### Results for films with (111) faces: density of states near the Fermi level, work function, surface energy and maximum atomic spin moment

We look at 6 films with (111) faces in this table. The density of states near the Fermi level, work function, surface energy and maximum atomic spin moment were calculated with PBEsol, using VASP 6.6.1.

\begin{tabular}{lrrrrrr}
\hline
crystal & crystal structure & film & DOS within 0.2 eV of the Fermi level (states/eV per atom) & work function (eV) & surface energy (J/m²) & max. spin moment of an atom (μB) \\
\hline
TiAg3(111) & Cu3Au type & 9.4 Å & 1.2 & 4.4 & 1.075 & 1.4 \\
K2MoCl6(111) & Fm-3m & 22.5 Å & 0.6 & 5.1 & 0.071 & 1.6 \\
Co3Au(111) & Cu3Au type & 6.3 Å & 0.9 & 5.2 & 1.828 & 1.8 \\
Co(111) & fcc & 16.0 Å & 1.0 & 5.2 & 2.476 & 1.7 \\
Ni3Cu(111) & Cu3Au type & 8.1 Å & 1.4 & 5.2 & 2.117 & 0.5 \\
Cs2IrCl6(111) & Fm-3m & 5.8 Å & 0.8 & 5.6 & 0.079 & 0.6 \\
\hline
\end{tabular}

The highest density of states near the Fermi level belongs to Ni3Cu(111) (1.4 states/eV per atom). The lowest density of states near the Fermi level belongs to K2MoCl6(111) (0.6 states/eV per atom). Compare the surface energy with the density of states near the Fermi level. On the whole, a higher surface energy comes with a higher density of states near the Fermi level. Co3Au(111) and TiAg3(111) break the pattern. Co3Au(111) has the higher surface energy, at 1.828 J/m² against 1.075 J/m². Its density of states near the Fermi level, 0.9 states/eV per atom, is lower than the 1.2 states/eV per atom of TiAg3(111).